We calculated the entropy at 298 K, phonon-limited electron mobility at 300 K and maximum zone-centre phonon frequency without LO shift of 6 crystals that contain carbon. The method was PBEsol, and the program was Quantum ESPRESSO. For the mobility, the bands were fitted to HSE06 in VASP, and the electron–phonon couplings come from a GGA in Quantum ESPRESSO.

```
crystal,entropy at 298 K (J/(K·mol of atoms)),electron mobility at 300 K (cm²/(V s)),"max. phonon at Γ, no LO shift (cm⁻¹)"
SnC (zinc blende),20,7378.7,556.52
Be2C (antifluorite),6,2235.5,711.42
SiC (zinc blende),9,2053.0,788.98
SiC (wurtzite),9,1586.8,828.29
Al4C3 (R-3m),13,248.7,859.67
SiC (P-6m2),10,1166.8,891.76
```

The phonon-limited electron mobility at 300 K of SnC is the highest in this set, at 7378.7 cm²/(V s). At the other end, Al4C3 has a phonon-limited electron mobility at 300 K of 248.7 cm²/(V s). There is an inverse tendency between phonon-limited electron mobility at 300 K and maximum zone-centre phonon frequency without LO shift. Crystals with a higher phonon-limited electron mobility at 300 K mostly show a lower maximum zone-centre phonon frequency without LO shift. Compare SiC (P-6m2) with Al4C3. The phonon-limited electron mobility at 300 K is 1166.8 cm²/(V s) for SiC (P-6m2) and 248.7 cm²/(V s) for Al4C3. The maximum zone-centre phonon frequency without LO shift, however, is 891.76 cm⁻¹ for SiC (P-6m2) and 859.67 cm⁻¹ for Al4C3, so that of SiC (P-6m2) is higher.